# Net spin moment per atom, ionisation energy and electron affinity across single layers

For 7 single layers, the table gives the net spin moment per atom, ionisation energy and electron affinity as r2SCAN calculations in VASP yield them. The crystal structures rest on a relaxation with PBEsol, carried out before the present calculations.

| crystal | net moment per atom (μB) | ionisation energy (eV) | electron affinity (eV) |
|---|---|---|---|
| VClO | 0.7 | 5.650 | 5.5 |
| VSeS | 0.3 | 5.957 | 5.5 |
| CrPS4 | 0.5 | 6.076 | 4.8 |
| VCl3 | 0.5 | 6.453 | 6.0 |
| FeClO | 1.7 | 6.854 | 6.4 |
| CuF2 | 0.3 | 8.068 | 6.5 |
| CoO2 | 0.3 | 8.140 | 8.0 |

CrPS4 has the smallest electron affinity of the set and CoO2 the largest, with 4.8 eV and 8.0 eV. The ionisation energy and the electron affinity mostly rise together in this table. One exception involves CrPS4 and VClO. Although CrPS4 has the higher ionisation energy, with 6.076 eV against 5.650 eV, its electron affinity of 4.8 eV is smaller than that of VClO, 5.5 eV. Of the crystals in the table, 3 contain oxygen. Their mean electron affinity is 6.6 eV, against 5.7 eV for the remainder.